**Point defects in crystals that contain ruthenium: density of states near the Fermi level and distance to the site's neighbours**

The table lists density of states near the Fermi level and distance to the site's neighbours for 11 point defects in crystals that contain ruthenium, calculated with PBEsol in CP2K 2026.2.

```
crystal    crystal structure                                           defect  DOS within 0.4 eV of the Fermi level (states/eV per atom)  mean distance to neighbours (Å)
TiRuPb2O6               I4/m                                          16.7% F                                                       0.35                           2.2082
CoRu2Mo               P4/mmm                                           25% Ti                                                       0.94                           2.6462
RuO2                P4_2/mnm                        N-doped, cell of 24 atoms                                                       0.67                           1.8927
RuTe2                   Pa-3                                         12.5% In                                                       0.31                           2.8940
GaRu                  P4/mmm  25% In, −1.5% biaxial strain in the (001) plane                                                       0.89                           2.6294
VRu                CsCl type                                           25% Mn                                                       1.15                           2.5706
Al2CoRu                 R-3m                                         6.25% Sn                                                       0.62                           2.6050
IrRu3O8                 P2/m                                          12.5% N                                                       0.60                           1.9159
SrRuO3                  Imma                                         16.7% Cl                                                       0.56                           2.3644
YRu3B2                P6/mmm                                            25% C                                                       0.60                           2.1426
RuRe2B2               P4/mbm                                          12.5% W                                                       0.57                           2.6375
```

No pattern connecting distance to the site's neighbours and density of states near the Fermi level emerges from this table. For VRu with 25% Mn, the distance to the site's neighbours is 2.5706 Å and the density of states near the Fermi level is 1.15 states/eV per atom. For Al2CoRu with 6.25% Sn, they are 2.6050 Å and 0.62 states/eV per atom. The distances to the site's neighbours nearly agree, while the densities of states near the Fermi level do not.